We start with 12 films that contain silicon. Their mean nearest-neighbour distance and work function were calculated with PBEsol in VASP, and the table shows the results.

| crystal | crystal structure | film | mean nearest-neighbour distance (Å) | work function (eV) |
|---|---|---|---|---|
| Ba3AgPt2Si3(001) | – | 10 Å, Ag at the surface | 2.63 | 2.99 |
| ZrTi2Si3(100) | – | 11 Å, Zr at the surface | 2.65 | 3.51 |
| ZrSiC2(11-20) | P3m1 | 5.0 Å | 1.95 | 3.57 |
| HfSi(010) | Pnma | 9.4 Å | 2.53 | 3.64 |
| TaVSi4(0001) | – | 8 Å, Ta at the surface | 2.50 | 3.93 |
| HfNiSi(110) | half-Heusler | 10.1 Å | 2.40 | 4.08 |
| CaSi2(11-20) | CdI2 type | 5.8 Å | 2.64 | 4.08 |
| NiSi(001) | Pnma | 8.3 Å | 2.25 | 4.47 |
| TiPtSi2(100) | Pmn2_1 | 4.0 Å | 2.44 | 4.68 |
| CoMoSi(110) | half-Heusler | 3.9 Å | 2.25 | 4.69 |
| SiC3(11-20) | R3m | 8.5 Å | 1.58 | 4.97 |
| SiC(010) | Cm | 7.4 Å | 1.76 | 4.99 |

- The work function ranges from 2.99 eV for Ba3AgPt2Si3(001) up to 4.99 eV for SiC(010).
- If you sort the table by mean nearest-neighbour distance, you will find that a larger mean nearest-neighbour distance generally means a smaller work function.
- Not every pair follows this pattern. Compare TiPtSi2(100) and ZrSiC2(11-20): TiPtSi2(100) has the larger mean nearest-neighbour distance, 2.44 Å to 1.95 Å, and still its work function, 4.68 eV, is larger than the 3.57 eV of ZrSiC2(11-20).